Below are band gap, lattice parameter a and lattice parameter b of 6 crystals of space group Cmm2, all computed with HSE06 in the unnamed code.

| crystal | band gap (eV) | a (Å) | b (Å) |
|---|---|---|---|
| YScAg2S4 | 2.0 | 9.095 | 9.130 |
| FeCu3Se2S2 | 0.0 | 7.667 | 7.840 |
| Cu3AsSe2S2 | 0.0 | 7.594 | 7.737 |
| Zr2HfTiO8 | 4.3 | 6.752 | 6.765 |
| Zr2TiGeO8 | 3.9 | 6.603 | 6.610 |
| Zr2TiSiO8 | 3.9 | 6.490 | 6.544 |

Sorted by lattice parameter b, the crystals fall in exactly the same order as sorted by lattice parameter a. Whether each of these crystals can be made is not shown by such calculations, and some are known only on paper.